Using VASP and DD-PBE0, we calculated the band gaps for 10 crystals of two elements, and the table shows the results. Before these calculations, the structures had been relaxed with HSE06. The mean atomic mass is simply worked out from the formula, not calculated like the other properties.

| crystal | structure | mean atomic mass (u) | band gap (eV) |
|---|---|---|---|
| BP | zinc blende | 21 | 1.809 |
| CaF2 | fluorite | 26 | 12.533 |
| MgS | zinc blende | 28 | 5.153 |
| ZnO | wurtzite | 41 | 2.935 |
| SrF2 | fluorite | 42 | 12.197 |
| BAs | zinc blende | 43 | 1.698 |
| BeSe | zinc blende | 44 | 3.621 |
| MgSe | zinc blende | 52 | 4.004 |
| La2O3 | P-3m1 | 65 | 5.699 |
| BaO | NiAs type | 77 | 4.282 |

CaF2 has the largest band gap in the table, at 12.533 eV, and BAs the smallest, at 1.698 eV. There is no clear trend linking band gap and mean atomic mass among these crystals.